## Films that contain gallium: electron affinity, ionisation energy and minimum direct gap

Using vdW-DF2 as implemented in SIESTA, the electron affinity, ionisation energy and minimum direct gap were calculated for 6 films that contain gallium. The results are shown below. These calculations start from structures that had already been relaxed with r2SCAN.

| crystal | crystal structure | film | electron affinity (eV) | ionisation energy (eV) | minimum direct gap (eV) |
|---|---|---|---|---|---|
| LiGaSe2(110) | I-42d | 4.2 Å | 3.48 | 6.1 | 2.77 |
| ScAl2GaO6(10-10) | P-3m1 | 8.2 Å | 4.06 | 6.5 | 2.42 |
| AlGa2As2P(010) | Imm2 | 4.0 Å | 3.66 | 5.4 | 1.75 |
| GaIn2SbAs2(100) | Imm2 | 6.5 Å | 4.48 | 5.0 | 0.78 |
| Al4GaSb5(100) | Imm2 | 4.4 Å | 3.54 | 5.0 | 1.55 |
| GaCuSe2(110) | I-42d | 3.9 Å | 3.65 | 5.7 | 2.09 |

The largest minimum direct gap in the table is that of LiGaSe2(110), at 2.77 eV. At the other end stands GaIn2SbAs2(100), with 0.78 eV. As a rule, the ionisation energy and the minimum direct gap rise together here, although the rule need not hold for every pair. Not every pair follows this. Although ScAl2GaO6(10-10) has a higher ionisation energy than LiGaSe2(110) (6.5 eV against 6.1 eV), its minimum direct gap is smaller (2.42 eV against 2.77 eV).